**Crystals of space group I-4 and their calculated longitudinal speed of sound, shear modulus, transverse speed of sound and band gap**

The table lists the longitudinal speed of sound, shear modulus, transverse speed of sound and band gap of 6 crystals of space group I-4, calculated with LDA in the unnamed plane-wave code.

| crystal | longitudinal speed of sound (km/s) | shear modulus (GPa) | transverse speed of sound (km/s) | band gap (eV) |
|---|---|---|---|---|
| ScPO4 | 8.1 | 16.21 | 3.0 | 5.151 |
| YScV2O8 | 7.3 | 58.18 | 3.5 | 2.469 |
| Ca2WMoO8 | 5.0 | 32.73 | 2.4 | 3.579 |
| Mg2SiGeAs4 | 5.0 | 27.37 | 2.6 | 1.075 |
| InPS4 | 3.7 | 14.32 | 2.1 | 2.139 |
| BiPS4 | 3.3 | 9.06 | 1.4 | 0.804 |

As a rule, though not without exception, the crystals with a larger band gap also show a higher longitudinal speed of sound. The tendency does not hold for Ca2WMoO8 and YScV2O8. Although Ca2WMoO8 has a larger band gap (3.579 eV, against 2.469 eV for YScV2O8), its longitudinal speed of sound of 5.0 km/s is lower than the 7.3 km/s of YScV2O8. The largest band gap in the table belongs to ScPO4 (5.151 eV). The smallest belongs to BiPS4 (0.804 eV).